Table of energy above the bulk and band gap for single layers that contain antimony

We consider 9 single layers that contain antimony. For each of them, energy above the bulk and band gap were calculated with PBE+D3(BJ), using Quantum ESPRESSO 7.5.

| crystal | energy above the bulk (J/m²) | band gap (eV) |
|---|---|---|
| AlSb | 0.65 | 0.0 |
| Sb4Te3Se3 | 0.60 | 0.4 |
| InBi2SbTe6 | 0.47 | 0.3 |
| BiSbSe3 | 0.42 | 0.7 |
| Bi3SbTe3S3 | 0.41 | 0.8 |
| Sb4Te3S3 | 0.40 | 0.9 |
| InBi2SbS6 | 0.39 | 1.4 |
| Sb4SeS5 | 0.36 | 0.7 |
| Cd2SbPS6 | 0.32 | 1.5 |

Look at the column for the band gap. Its largest entry, 1.5 eV, is that of Cd2SbPS6. Its smallest entry, 0.0 eV, is that of AlSb. The energy above the bulk and the band gap are roughly opposed here. A higher energy above the bulk generally comes with a smaller band gap. Sb4Te3S3 and Sb4SeS5 run against this tendency. Although Sb4Te3S3 has the higher energy above the bulk (0.40 J/m², compared with 0.36 J/m² for Sb4SeS5), its band gap of 0.9 eV is larger than the 0.7 eV of Sb4SeS5. Consider only the 5 crystals that contain sulfur. Their mean band gap comes to 1.1 eV. The remaining crystals give a mean of 0.3 eV.